# Comparing crystals that contain lithium by minimum direct gaps

Below you will find 6 crystals that contain lithium. Their minimum direct gaps were calculated with PBEsol0, and PySCF was the program used. Before these calculations, the crystal structures had been relaxed with PBE. The mean atomic mass in the table is not a calculated result. It follows directly from the chemical formula.

```
crystal                    mean atomic mass (u)  minimum direct gap (eV)
Li3SbO4 (P-43m)                           25.82                     6.03
Li3SbS4 (P-43m)                           33.85                     4.73
LiC (Immm)                                 9.48                     5.36
LiPbI3 (cubic perovskite)                118.97                     2.49
Li2CuTeS3I (Cm)                           53.51                     2.86
Li3SbTe4 (P-43m)                          81.62                     2.17
```

Among these crystals, Li3SbO4 has the largest minimum direct gap (6.03 eV). The smallest value, 2.17 eV, is found for Li3SbTe4. One trend stands out: when the mean atomic mass is higher, the minimum direct gap is in most cases smaller. Looking closely, Li3SbO4 and LiC do not fit the pattern. The mean atomic mass is 25.82 u for Li3SbO4 and 9.48 u for LiC, while the minimum direct gap is 6.03 eV for Li3SbO4 and 5.36 eV for LiC, so the minimum direct gap of Li3SbO4 is larger.